Fermi velocity, degree of spin polarisation near the Fermi level and maximum atomic spin moment of crystals that contain cadmium

For 10 crystals that contain cadmium, the following table gives the Fermi velocity, degree of spin polarisation near the Fermi level and maximum atomic spin moment as calculated with r2SCAN in VASP. All calculations start from crystal structures relaxed with PBE. Keep in mind that the mean atomic mass column is taken from the formula, not from the calculations.

| crystal | mean Fermi velocity (×10⁵ m/s) | degree of spin polarisation (%) | mean atomic mass (u) | max. spin moment of an atom (μB) |
|---|---|---|---|---|
| CdCuO2 (R3m) | 1.8 | 92 | 51.99 | 0.603 |
| VCdN2 (R-3m) | 2.2 | 100 | 47.84 | 1.051 |
| CdNiSe2 (R3m) | 3.5 | 32 | 82.26 | 1.159 |
| CdNiS2 (R3m) | 3.2 | 43 | 58.81 | 1.262 |
| ZnCdFeNi (Pmm2) | 4.2 | 48 | 73.08 | 2.979 |
| CdFeCo2 (Heusler) | 3.1 | 70 | 71.53 | 3.013 |
| Mn2CdSb (P-6m2) | 3.5 | 53 | 86.01 | 3.919 |
| MnCd2Rh (Heusler) | 5.7 | 24 | 95.67 | 4.112 |
| MnCdTe2 (P4/mmm) | 5.3 | 79 | 105.64 | 4.467 |
| SmCd (CsCl type) | 1.0 | 84 | 131.38 | 5.417 |

Of all the crystals in the table, VCdN2 has the highest degree of spin polarisation near the Fermi level at 100 %, while MnCd2Rh has the lowest degree of spin polarisation near the Fermi level at 24 %. As a rule of thumb, the degree of spin polarisation near the Fermi level tends to be lower where the Fermi velocity is higher. There are exceptions. Not every crystal fits, though. MnCdTe2 has a higher Fermi velocity than CdNiS2 (5.3 ×10⁵ m/s against 3.2 ×10⁵ m/s), yet a higher degree of spin polarisation near the Fermi level (79 % against 43 %). VCdN2 is a further exception. Its Fermi velocity is higher than that of SmCd (2.2 ×10⁵ m/s against 1.0 ×10⁵ m/s), yet its degree of spin polarisation near the Fermi level is higher than that of SmCd (100 % against 84 %).